### Density, maximum atomic spin moment and mean nearest-neighbour distance, computed for crystals of three elements

We calculated density, maximum atomic spin moment and mean nearest-neighbour distance for 11 crystals of three elements with PBEsol, using VASP, and put the results in the table below. The mean atomic mass follows directly from the chemical formula, so no calculation was needed for it.

```
crystal                    density (g/cm³)  max. spin moment of an atom (μB)  mean atomic mass (u)  mean nearest-neighbour distance (Å)
CoNiW2 (P4/mmm)                       15.5                              0.26                 121.3                               2.5817
EuAg2Au3 (P6/mmm)                     13.1                              6.58                 159.8                               2.8472
TbLuFe4 (F-43m)                       10.6                              6.10                  92.9                               2.6308
TbCo2Ni3 (Cmmm)                        9.7                              5.78                  75.5                               2.4371
MnFeCo (P3m1)                          9.4                              0.68                  56.6                               2.4010
TiMnRh2 (Heusler)                      9.2                              3.69                  77.2                               2.6248
GdOF (R-3m)                            7.8                              6.78                  64.1                               2.3407
InCuO2 (P-6m2)                         6.6                              0.17                  52.6                               2.1564
ScCrGa2 (P4/mmm)                       6.3                              2.37                  59.1                               2.6770
LaFeS3 (cubic perovskite)              5.3                              2.21                  58.2                               2.4393
SrMnF6 (R-3m)                          4.3                              2.69                  32.1                               1.9170
```

Roughly speaking, crystals with a higher mean atomic mass tend to have a larger mean nearest-neighbour distance too. One exception is CoNiW2 against ScCrGa2: CoNiW2 has the higher mean atomic mass (121.3 u versus 59.1 u), but its mean nearest-neighbour distance is smaller, 2.5817 Å versus 2.6770 Å. The largest mean nearest-neighbour distance in the table belongs to EuAg2Au3, at 2.8472 Å, and the smallest to SrMnF6, at 1.9170 Å.